## Computed mean nearest-neighbour distance and maximum zone-centre phonon frequency without LO shift of selected crystals of 5 elements

The table lists the mean nearest-neighbour distance and maximum zone-centre phonon frequency without LO shift of 6 crystals of 5 elements, calculated with SevenNet-0 in SevenNet 0.13.0. Mean atomic masses are derived from the formulae and do not result from the calculations.

| crystal | mean atomic mass (u) | mean nearest-neighbour distance (Å) | max. phonon at Γ, no LO shift (cm⁻¹) |
|---|---|---|---|
| LaAg2SbSe2O2 (P4mm) | 83.3 | 2.5245 | 400 |
| KSrGeO3F (P-6m2) | 38.0 | 2.0526 | 786 |
| BaSrZrTiO6 (Pmmm) | 46.0 | 2.1893 | 759 |
| CaZrNbPbO6 (F-43m) | 52.7 | 2.2160 | 758 |
| CsKBrNO8 (I-4m2) | 32.8 | 1.7618 | 905 |
| Hg2Pb2Te2SeS (Pmm2) | 147.7 | 2.7846 | 188 |

The maximum zone-centre phonon frequency without LO shift ranges from 188 cm⁻¹ for Hg2Pb2Te2SeS to 905 cm⁻¹ for CsKBrNO8. Sorted by mean nearest-neighbour distance, the crystals appear in the reverse of their order by maximum zone-centre phonon frequency without LO shift, without exception.